For each of 18 films that contain zirconium, the table gives the work function and density of states near the Fermi level as calculated with PBEsol in SIESTA. The atomic positions and cell shapes come from an earlier relaxation with PBE.

| crystal | crystal structure | film | work function (eV) | DOS within 0.2 eV of the Fermi level (states/eV per atom) |
|---|---|---|---|---|
| ZrHf2CN2(001) | I4/mmm | 20.8 Å | 2.46 | 0.2 |
| Zr3CN2(001) | I4/mmm | 20.9 Å | 2.34 | 0.3 |
| ZrTiCrN3(010) | Imm2 | 8.8 Å | 2.96 | 0.3 |
| Zr2TaN3(10-10) | – | 8 Å, Ta at the surface | 3.48 | 0.3 |
| ZrHf2MoC4(010) | C2/m | 8.1 Å | 3.26 | 0.3 |
| ZrHf5N6(100) | C2/m | 9.7 Å | 3.10 | 0.4 |
| Zr2TiN3(10-10) | – | 8 Å, Ti at the surface | 2.63 | 0.4 |
| ZrN(10-10) | NiAs type | 5.5 Å | 2.81 | 0.4 |
| Zr2NbN3(10-10) | P-3m1 | 11.1 Å | 3.27 | 0.5 |
| ZrTiN2(110) | P4/mmm | 4.5 Å | 2.00 | 0.5 |
| ZrTiSi2(010) | Pmn2_1 | 20.3 Å | 2.14 | 0.5 |
| Zr3Ta2C5(100) | R-3m | 11.2 Å | 4.24 | 0.5 |
| Zr2TiNbN4(010) | C2/m | 7.9 Å | 2.69 | 0.5 |
| ZrSi(100) | Pnma | 10.5 Å | 2.36 | 0.5 |
| Zr2VN3(10-10) | – | 8 Å, V at the surface | 3.15 | 0.6 |
| ZrTiN(100) | Pmn2_1 | 7.9 Å | 2.59 | 0.8 |
| ZrNi(001) | Cmcm | 12.2 Å | 3.33 | 0.8 |
| ZrTiSi4(010) | Amm2 | 3.6 Å | 4.40 | 1.0 |

The work function ranges from 2.00 eV for ZrTiN2(110) to 4.40 eV for ZrTiSi4(010). No trend linking density of states near the Fermi level to work function is evident in the data.